## Crystals that contain tellurium: formation energy, volume per atom and maximum atomic spin moment

For 6 crystals that contain tellurium I ran PBEsol calculations in VASP. The table gives the resulting formation energy, volume per atom and maximum atomic spin moment.

| crystal | structure | formation energy (eV/atom) | volume per atom (Å³) | max. spin moment of an atom (μB) |
|---|---|---|---|---|
| Mn2PbTe2Se | Imm2 | -0.020 | 32.52 | 4.25 |
| BaFeTeS | Pmm2 | -0.885 | 25.59 | 2.57 |
| SmPTe | P4/nmm | -0.960 | 23.66 | 5.22 |
| Cr2CuTe2S2 | Cm | -0.369 | 19.68 | 2.84 |
| FeTe | P6_3/mmc | 0.159 | 18.79 | 2.20 |
| Sr2CoTeO6 | I4/m | -1.946 | 12.38 | 2.50 |

Where the maximum atomic spin moment is larger, the volume per atom is mostly larger as well. Compare SmPTe and Mn2PbTe2Se. The maximum atomic spin moment of SmPTe is larger (5.22 μB against 4.25 μB), but its volume per atom, 23.66 Å³, is smaller than that of Mn2PbTe2Se, 32.52 Å³. Of all entries, Mn2PbTe2Se has the largest volume per atom (32.52 Å³) and Sr2CoTeO6 the smallest (12.38 Å³).